**Calculated minimum direct gap, lattice parameter a and density for crystals with the half-Heusler structure**

The rows hold 9 crystals with the half-Heusler structure. Their minimum direct gap, lattice parameter a and density are calculated values, obtained with optB88-vdW in SIESTA 5.4.2. The mean atomic mass is not a calculated result. It follows from the formula.

```
crystal	mean atomic mass (u)	minimum direct gap (eV)	a (Å)	density (g/cm³)
NaSrSb	77.5	1.72	7.60	3.520
NaSrP	47.2	1.91	7.02	2.714
NbRuBi	134.3	1.44	6.33	10.531
NbRuSb	105.2	1.40	6.22	8.723
TiIrSb	120.6	1.68	6.19	10.122
TiRhSb	90.8	1.59	6.17	7.721
NbRuAs	89.6	1.59	5.99	8.303
TiCoSb	76.2	1.72	5.91	7.349
NbRuP	75.0	1.49	5.86	7.407
```

Sort the rows by density, and the minimum direct gap mostly falls. TiIrSb breaks the tendency. With 10.122 g/cm³, its density is higher than the 7.407 g/cm³ of NbRuP. Its minimum direct gap of 1.68 eV is larger than the 1.49 eV of NbRuP. Down one group of the periodic table: NbRuP 1.49 eV, NbRuAs 1.59 eV, NbRuSb 1.40 eV, NbRuBi 1.44 eV. The minimum direct gap does not change in one direction throughout.